Surface energy, maximum atomic spin moment and density of states near the Fermi level: calculated values for films that contain iron

This table gives calculated values of the surface energy, maximum atomic spin moment and density of states near the Fermi level for 8 films that contain iron, obtained with PBE in Quantum ESPRESSO.

```
crystal       crystal structure    film  surface energy (J/m²)  max. spin moment of an atom (μB)  DOS within 0.2 eV of the Fermi level (states/eV per atom)
FeCo4(110)               I4/mmm   7.1 Å                    2.5                              2.92                                                       1.17
Fe2Ru(100)                 Fmmm   5.7 Å                    2.5                              2.79                                                       1.11
MnFeNi2(100)              I-4m2   5.3 Å                    2.1                              3.67                                                       1.03
Fe2NiCu(110)             P4/mmm   5.4 Å                    2.1                              2.98                                                       0.89
CrFeTe2(010)               Imm2  17.1 Å                    0.6                              3.53                                                       0.79
BeFeNi2(110)             P4/mmm   7.2 Å                    2.4                              2.97                                                       0.78
Fe3Co(110)                Fm-3m   8.0 Å                    2.4                              2.79                                                       0.75
LiFeO2(001)            I4_1/amd   6.3 Å                    0.5                              3.39                                                       0.36
```

There is a general tendency for the surface energy to be lower where the maximum atomic spin moment is larger. The tendency does not hold for MnFeNi2(100) and LiFeO2(001). The maximum atomic spin moment of MnFeNi2(100), 3.67 μB, is larger than that of LiFeO2(001), 3.39 μB, but its surface energy, 2.1 J/m², is higher than the 0.5 J/m² of LiFeO2(001).